Maximum zone-centre phonon frequency without LO shift, bulk modulus, volume per atom and minimum optical phonon frequency of crystals of space group Pmn2_1

The table below covers 8 crystals of space group Pmn2_1. The maximum zone-centre phonon frequency without LO shift, bulk modulus, volume per atom and minimum optical phonon frequency in it were calculated with SevenNet-l3i5, using SevenNet.

| crystal | max. phonon at Γ, no LO shift (cm⁻¹) | bulk modulus (GPa) | volume per atom (Å³) | min. optical phonon at Γ (cm⁻¹) |
|---|---|---|---|---|
| MnCdS2 | 286.26 | 57.6 | 24.15 | 37 |
| ZrNiSi2 | 415.38 | 132.8 | 14.62 | 92 |
| NiPdSiGe | 363.85 | 144.6 | 14.38 | 78 |
| ZrNbO4 | 666.57 | 199.1 | 12.83 | 81 |
| TiNbO4 | 604.91 | 205.0 | 11.48 | 70 |
| CrCoB2 | 754.35 | 249.3 | 8.20 | 155 |
| Co2ReWP2 | 418.91 | 253.8 | 12.12 | 68 |
| MnCoB2 | 647.24 | 270.0 | 8.05 | 173 |

Among these crystals, MnCdS2 has the largest volume per atom, 24.15 Å³, while MnCoB2 has the smallest, 8.05 Å³. A crystal with a higher bulk modulus here usually has a smaller volume per atom, though it isn't a strict rule. If you compare Co2ReWP2 with TiNbO4, it goes against the trend. Co2ReWP2 has the higher bulk modulus (253.8 GPa against 205.0 GPa), and still its volume per atom (12.12 Å³) is larger than that of TiNbO4 (11.48 Å³). Averaged over the 3 crystals that contain cobalt, the volume per atom is 9.46 Å³, while the others come to 15.49 Å³.